We computed the minimum optical phonon frequency and volume per atom of 9 crystals that contain oxygen at the PBEsol level in the unnamed code, and the table gathers the values.

| crystal | min. optical phonon at Γ (cm⁻¹) | volume per atom (Å³) |
|---|---|---|
| MgO2 (Pa-3) | 216.11 | 9.5 |
| TaNb3O8 (Cmmm) | 102.88 | 11.7 |
| TiBiO3 (R-3c) | 61.82 | 11.9 |
| K2TaSbO6 (P4/mmm) | 72.16 | 12.6 |
| TiSnPb2O6 (Amm2) | −48.73 | 13.1 |
| KScZr2O6 (P4/mmm) | −278.92 | 13.3 |
| NbBiO4 (Cmc2_1) | −87.08 | 13.7 |
| WSiO5 (I4mm) | −196.73 | 14.7 |
| BaCu2O2 (I4_1/amd) | 46.03 | 16.0 |

The volume per atom and the minimum optical phonon frequency largely run against each other here: a larger volume per atom usually comes with a lower minimum optical phonon frequency. Compare BaCu2O2 and KScZr2O6. BaCu2O2 has the larger volume per atom, 16.0 Å³ against 13.3 Å³, yet the minimum optical phonon frequency of BaCu2O2, at 46.03 cm⁻¹, is higher than the −278.92 cm⁻¹ of KScZr2O6. Although their volume per atom is nearly identical, 13.1 Å³ for TiSnPb2O6 and 13.3 Å³ for KScZr2O6, the two differ clearly in minimum optical phonon frequency, with −48.73 cm⁻¹ and −278.92 cm⁻¹.

Negative entries in the phonon table denote imaginary frequencies, which indicate that the structure is not stable in this form.